Calculated density of states near the Fermi level, mean nearest-neighbour distance and formation energy of crystals of space group R-3m

Using PBE as implemented in VASP, we computed the density of states near the Fermi level, mean nearest-neighbour distance and formation energy of 18 crystals of space group R-3m. The table below summarizes these values. The mean atomic mass in the table is not a calculated result, but follows directly from the chemical formula.

```
crystal	DOS within 0.2 eV of the Fermi level (states/eV per atom)	mean atomic mass (u)	mean nearest-neighbour distance (Å)	formation energy (eV/atom)
TiPtN2	0.628	68	2.157	-0.050
LaYSb2	0.150	118	3.161	-1.220
La2AgAu4Pb	0.398	173	3.065	-0.626
CoCu3	0.645	62	2.532	0.077
NaIn	0.464	69	3.378	-0.062
Y2C	0.915	63	2.479	-0.353
Al4Ni2RhRu	0.544	54	2.547	-0.749
Nb5Al2C3	0.327	55	2.327	-0.613
RuMoN2	0.722	56	2.151	0.334
Ti4AlMo2Sn	0.541	66	2.733	-0.287
CoPtO2	0.205	72	1.939	-0.856
Ga2SbP	0.444	73	2.663	-0.009
Zr4HfC2N3	0.246	61	2.295	-1.473
In2Ni3S2	0.493	67	2.332	-0.415
Al2Ga2CoAu	0.514	75	2.435	-0.307
Cu2SbBr	0.347	82	2.715	-0.004
Zr5Al2C3	0.287	55	2.444	-0.769
Ag2PSe	0.536	81	2.652	0.208
```

There is a broad tendency for the formation energy to be higher in crystals whose density of states near the Fermi level is higher. The trend does not hold for Al4Ni2RhRu and Cu2SbBr. Although the density of states near the Fermi level of Al4Ni2RhRu, 0.544 states/eV per atom, is higher than that of Cu2SbBr, 0.347 states/eV per atom, its formation energy is lower, at -0.749 eV/atom against -0.004 eV/atom.

Another case that runs against the trend involves Y2C and Ag2PSe. Although the density of states near the Fermi level of Y2C is higher (0.915 states/eV per atom versus 0.536 states/eV per atom), its formation energy (-0.353 eV/atom) is lower than that of Ag2PSe (0.208 eV/atom). The 4 crystals that contain carbon have a mean formation energy of -0.802 eV/atom, while the others average -0.283 eV/atom.